Computed densities for crystals of space group Pmmm that contain antimony

Below are 8 crystals of space group Pmmm that contain antimony. The columns give their densities. These values come from PBE calculations in the unnamed code. Mean atomic mass is taken from the formula. It is not part of the computed results.

\begin{tabular}{lrr}
\hline
crystal & mean atomic mass (u) & density (g/cm³) \\
\hline
ScBSbP3 & 45.07 & 2.81 \\
SrSb2H & 83.04 & 3.68 \\
Zn2SbO3 & 50.09 & 4.62 \\
GaSbTe2S & 95.75 & 4.75 \\
Ga3Sb & 82.73 & 5.03 \\
GeSbTe3 & 115.44 & 6.20 \\
In3SbAs2 & 102.68 & 6.50 \\
Sb & 121.76 & 6.64 \\
\hline
\end{tabular}

Crystals with a higher mean atomic mass mostly have a higher density as well. This is a tendency, not a strict rule. An exception: SrSb2H has a mean atomic mass of 83.04 u, above the 50.09 u of Zn2SbO3. Its density, 3.68 g/cm³, is lower than the 4.62 g/cm³ of Zn2SbO3. Compare SrSb2H with Zn2SbO3. Each atom of SrSb2H occupies 37.5 Å³. Each atom of Zn2SbO3 occupies 18.0 Å³. This difference more than makes up for the heavier atoms of SrSb2H. It is the reason SrSb2H is less dense. The density ranges from 2.81 g/cm³ to 6.64 g/cm³. The low end is ScBSbP3. The high end is Sb. PBE usually gives volumes slightly larger than measured. Its densities are therefore slightly too low.